Crystals of three elements: calculated volume per atom, static permittivity and Young's modulus

Using VASP, I obtained the volume per atom, static permittivity and Young's modulus of 13 crystals of three elements at the LDA level. These calculated values are listed in the table. The mean atomic mass is given for reference and comes from the chemical formula, not from any calculation.

| crystal | volume per atom (Å³) | mean atomic mass (u) | static relative permittivity | Young's modulus (GPa) |
|---|---|---|---|---|
| Si3SnC4 (P-43m) | 11.401 | 31 | 11.4 | 365 |
| Sc3Ga2N5 (C2/m) | 10.320 | 34 | 102.5 | 340 |
| Al5GaN6 (P31m) | 10.410 | 24 | 8.6 | 306 |
| HfNF (half-Heusler) | 10.810 | 70 | 27.0 | 260 |
| MgSiO3 (C2/m) | 9.718 | 20 | 7.2 | 229 |
| AlAuO2 (R-3m) | 10.810 | 64 | 13.1 | 213 |
| ZrGeO4 (I-4m2) | 12.195 | 38 | 12.2 | 153 |
| MgZnO2 (P3m1) | 11.468 | 30 | 7.2 | 122 |
| MgZnO2 (P-4m2) | 11.452 | 30 | 7.0 | 119 |
| CaClF (P4/nmm) | 15.863 | 32 | 9.2 | 92 |
| AgBiF4 (R-3m) | 14.531 | 65 | 16.2 | 68 |
| MgZnSe2 (P3m1) | 23.523 | 62 | 8.6 | 54 |
| KNaTe (P4/nmm) | 32.201 | 63 | 8.3 | 28 |

The mean atomic mass and the static permittivity broadly go together in this table. A higher mean atomic mass usually comes with a higher static permittivity. I find a departure from this tendency in KNaTe and Si3SnC4. The mean atomic mass is 63 u for KNaTe and 31 u for Si3SnC4, so it is higher for KNaTe, yet the static permittivity of KNaTe, 8.3, is lower than the 11.4 of Si3SnC4.

Splitting the table, the 3 crystals that contain nitrogen average 46.0 in static permittivity, while the others average 10.0. I find the highest static permittivity for Sc3Ga2N5 (102.5) and the lowest static permittivity for MgZnO2 (P-4m2) (7.0).